### Crystals that contain zirconium: density, volume per atom and formation energy

The table below lists the density, volume per atom and formation energy of 12 crystals that contain zirconium, calculated with MACE-MPA-0 in MACE 0.3.16. Unlike the other columns, the mean atomic mass is simply worked out from the formula.

| crystal | structure | mean atomic mass (u) | density (g/cm³) | volume per atom (Å³) | formation energy (eV/atom) |
|---|---|---|---|---|---|
| Zr3Hf4TiO4 | Cm | 91.62 | 9.9 | 15.37 | −1.787 |
| ZrInNi2 | P6_3/mmc | 80.86 | 8.2 | 16.30 | −0.415 |
| Zr2HfS3 | R32 | 76.19 | 7.2 | 17.50 | −1.537 |
| Zr5Si3 | P6_3/mcm | 67.55 | 5.9 | 19.04 | −0.806 |
| ZrZnSi | P-62m | 61.56 | 6.1 | 16.83 | −0.524 |
| Ba4Zr2HfSnO12 | P4/mmm | 61.05 | 6.7 | 15.09 | −3.162 |
| ZrCoSi2 | Pmn2_1 | 51.58 | 6.1 | 14.07 | −0.612 |
| Ba2ZrTiO6 | Fm-3m | 50.97 | 6.0 | 14.22 | −3.302 |
| ZrNbCrN3 | I4mm | 46.36 | 7.0 | 10.95 | −1.004 |
| Sr2ZrRuO6 | P4/mmm | 46.35 | 5.6 | 13.78 | −2.615 |
| ZrSnO4 | I4_1/a | 45.66 | 6.3 | 11.94 | −2.596 |
| ZrGe3O8 | Pmmm | 36.43 | 5.7 | 10.70 | −2.129 |

- Of all entries, Zr5Si3 has the largest volume per atom (19.04 Å³), while ZrGe3O8 has the smallest (10.70 Å³).
- The mean atomic mass and the volume per atom broadly follow each other in this table: where one is higher, the other is mostly larger.
- Against the tendency, the volume per atom of Zr3Hf4TiO4 is smaller than that of Zr5Si3 (15.37 Å³ against 19.04 Å³), even though Zr3Hf4TiO4 has the higher mean atomic mass (91.62 u against 67.55 u).
- Splitting the table helps here: 3 crystals contain silicon, with a mean volume per atom of 16.65 Å³, while the other crystals average 13.98 Å³.